# Computed density and volume per atom in crystals of space group P4/mmm

Each of the 17 crystals of space group P4/mmm below was calculated with r2SCAN in VASP 6.6.1, and the table gives the resulting density and volume per atom.

```
crystal,density (g/cm³),volume per atom (Å³)
RbAgBr2,4.5,32.4
CeCr2Si2C,6.1,14.3
La2AsN,6.2,24.7
NiGe,8.7,12.6
Ge2TeS,5.4,23.4
FePt,15.0,13.9
Al3Au,7.1,16.2
BN,2.2,9.5
HfMoC2,11.0,11.3
TlSn,9.4,28.5
H,0.2,7.8
Zn2SeS,5.7,17.5
CaF2,3.2,13.6
CoP,6.8,11.0
CaSnF4,4.4,14.9
Bi,10.1,34.5
ZnPt,15.2,14.2
```

No crystal here has a volume per atom above that of Bi, which is 34.5 Å³, and none has one below that of H, which is 7.8 Å³. The densities do not follow the volumes per atom in any clear way in these data.

Density in g/cm³ = 1.6605 × (mean atomic mass in u) / (volume per atom in Å³). A similar volume per atom does not mean a similar density: CeCr2Si2C and ZnPt have volumes per atom of 14.3 Å³ and 14.2 Å³ but densities of 6.1 g/cm³ and 15.2 g/cm³.